Calculated band gap and ionisation energy of sheets that contain germanium

The table lists the band gap and ionisation energy of 12 sheets that contain germanium, all calculated with HSE06 in VASP. A prior relaxation with rev-vdW-DF2 supplies the crystal structures for these calculations.

| crystal | form | band gap (eV) | ionisation energy (eV) |
|---|---|---|---|
| GeSb2Te4 | 2 layers | 0.616 | 4.75 |
| GeSe | 4 layers | 1.327 | 4.85 |
| Ge3SnSe4 | 2 layers | 1.322 | 4.89 |
| GeTe | single layer | 0.534 | 4.97 |
| La2GeI2 | 3 layers | 0.723 | 5.08 |
| GeBi2Te4 | 2 layers | 0.991 | 5.17 |
| GeS | 4 layers | 1.937 | 5.27 |
| GeC | 3 layers | 1.433 | 5.33 |
| GePbPBr | 2 layers | 1.065 | 5.52 |
| TiGeO3 | 2 layers | 2.374 | 5.89 |
| GeSnS3 | 2 layers | 2.345 | 5.97 |
| Sc2Ge2Se5 | single layer | 1.365 | 6.09 |

A larger band gap usually goes with a higher ionisation energy, although the trend is not strict. GeSe and La2GeI2 run against this trend: GeSe has the larger band gap (1.327 eV against 0.723 eV), yet its ionisation energy is lower, 4.85 eV against 5.08 eV. GeSb2Te4 has the lowest ionisation energy of the set and Sc2Ge2Se5 the highest, with 4.75 eV and 6.09 eV.